### Comparison of crystals of four elements by calculated minimum direct gaps

The table collects the calculated minimum direct gaps of 8 crystals of four elements, obtained with revPBE as implemented in VASP 6.6.1. The crystal structures had previously been relaxed with PBE. Unlike the other quantities, the mean atomic mass was not calculated but derived from the formula. Calculations of this kind do not show whether all of these crystals can be made, and some of them exist only on paper.

```
crystal,structure,minimum direct gap (eV),mean atomic mass (u)
LaHf2CuO6,P4/mmm,1.155,66
LaMg2TaO6,C2/m,3.353,46
SrSc2TiO6,R32,2.373,32
Sc2GeTe3Se,Imm2,0.413,89
CdPbTeSe,R3m,0.881,132
LaTaPb2O6,C2/m,2.150,83
Ba3SrNb2O9,P6_3/mmc,3.412,55
Ba2HfTiO6,P4/mmm,2.384,60
```

Across the table, a higher mean atomic mass mostly coincides with a smaller minimum direct gap. The tendency does not hold for Ba3SrNb2O9 and SrSc2TiO6. With a mean atomic mass of 55 u, Ba3SrNb2O9 exceeds SrSc2TiO6 (32 u), but its minimum direct gap, 3.412 eV, is larger than that of SrSc2TiO6, 2.373 eV.